The values in this table are calculated band gap, electron affinity, ionisation energy and surface energy for 13 films that contain titanium, obtained with PBEsol as implemented in VASP.

```
crystal           crystal structure    film  band gap (eV)  electron affinity (eV)  ionisation energy (eV)  surface energy (J/m²)
MgTi2O5(001)                   Cmcm  10.0 Å           2.24                    3.89                    6.13                   1.29
TiAlN2(11-20)                  P3m1   6.3 Å           0.39                    3.16                    3.55                   1.77
MgTiIn2N4(11-20)              P-6m2   8.8 Å           0.40                    4.05                    4.44                   1.35
TiSiC2(11-20)                P6_3mc   7.9 Å           0.89                    3.48                    4.38                   1.99
TiO2(001)                      Pnma   4.5 Å           2.22                    4.19                    6.42                   0.79
SrTiO3(100)                  I4/mcm  11.0 Å           2.49                    3.82                    6.31                   1.08
Sr2TiSnO6(100)                 I4/m   5.6 Å           3.06                    2.44                    5.50                   0.97
HfTiSe4(010)                     Pc  19.4 Å           0.25                    5.44                    5.69                   0.97
TiWO5(100)                   Pmn2_1   7.6 Å           2.10                    4.87                    6.98                   0.55
Li2TiF6(001)               P4_2/mnm   4.5 Å           4.74                    3.66                    8.40                   0.28
TiSnO4(010)                    Cmmm  13.3 Å           1.84                    5.49                    7.33                   0.79
Ti2N2O(010)                  Cmc2_1   9.0 Å           2.05                    2.65                    4.70                   1.42
BaTiSe3(11-20)                 P3m1   4.5 Å           1.62                    3.42                    5.05                   0.10
```

A higher surface energy is, as a rule, accompanied by a lower ionisation energy. Compare SrTiO3(100) and BaTiSe3(11-20): the surface energy is 1.08 J/m² for SrTiO3(100) and 0.10 J/m² for BaTiSe3(11-20), while the ionisation energy is 6.31 eV and 5.05 eV. So the crystal with the higher surface energy here has the higher ionisation energy. At 8.40 eV, the ionisation energy of Li2TiF6(001) is the highest in the table. The lowest is that of TiAlN2(11-20), at 3.55 eV. The 3 crystals that contain nitrogen have a mean ionisation energy of 4.23 eV, the others one of 6.22 eV.